For 17 films with (11-20) faces, I calculated the band gap and ionisation energy with HSE06@PBE in GPAW. The results are in the table below. The crystal structures had been relaxed beforehand with PBEsol.

| crystal | crystal structure | film | band gap (eV) | ionisation energy (eV) |
|---|---|---|---|---|
| LiNbO3(11-20) | R-3 | 10.4 Å | 5.68 | 8.28 |
| Cs2BrCl(11-20) | R-3m | 10.0 Å | 5.10 | 6.23 |
| Zn2PI(11-20) | P3m1 | 4.0 Å | 3.71 | 6.44 |
| MgCdS2(11-20) | P3m1 | 6.1 Å | 3.57 | 6.89 |
| MgZn3Se2S2(11-20) | P3m1 | 9.8 Å | 3.31 | 6.53 |
| ZnCdTeSe(11-20) | P3m1 | 4.3 Å | 3.22 | 6.30 |
| AlBN2(11-20) | P3m1 | 12.8 Å | 3.06 | 5.32 |
| SiGe(11-20) | R-3m | 3.9 Å, H-capped | 2.82 | 5.39 |
| Zn3CdO4(11-20) | P3m1 | 6.6 Å | 2.66 | 7.33 |
| Ga2AsP(11-20) | P3m1 | 7.8 Å | 2.17 | 5.72 |
| SiSn(11-20) | P3m1 | 6.4 Å, H-capped | 2.04 | 5.06 |
| AlGaInN3(11-20) | P3m1 | 8.1 Å | 2.03 | 6.11 |
| Mg3P2(11-20) | P-3m1 | 8.3 Å | 1.62 | 4.75 |
| GaAlAs2(11-20) | R3m | 16.0 Å | 1.54 | 5.49 |
| GaInN2(11-20) | R3m | 10.1 Å | 1.51 | 6.03 |
| BaSrNF(11-20) | R3m | 5.8 Å | 1.21 | 2.87 |
| In2AsP(11-20) | R3m | 6.3 Å | 1.00 | 5.37 |

The ionisation energy and the band gap tend to rise together: crystals with a higher ionisation energy mostly show a larger band gap. For Zn3CdO4(11-20) and Cs2BrCl(11-20) the tendency is reversed. The ionisation energy is 7.33 eV for Zn3CdO4(11-20) and 6.23 eV for Cs2BrCl(11-20), while the band gap is 2.66 eV and 5.10 eV, so that the band gap of Zn3CdO4(11-20) is smaller despite its higher ionisation energy. Cs2BrCl(11-20) and ZnCdTeSe(11-20) have nearly the same ionisation energy (6.23 eV and 6.30 eV) but clearly different values of band gap (5.10 eV and 3.22 eV).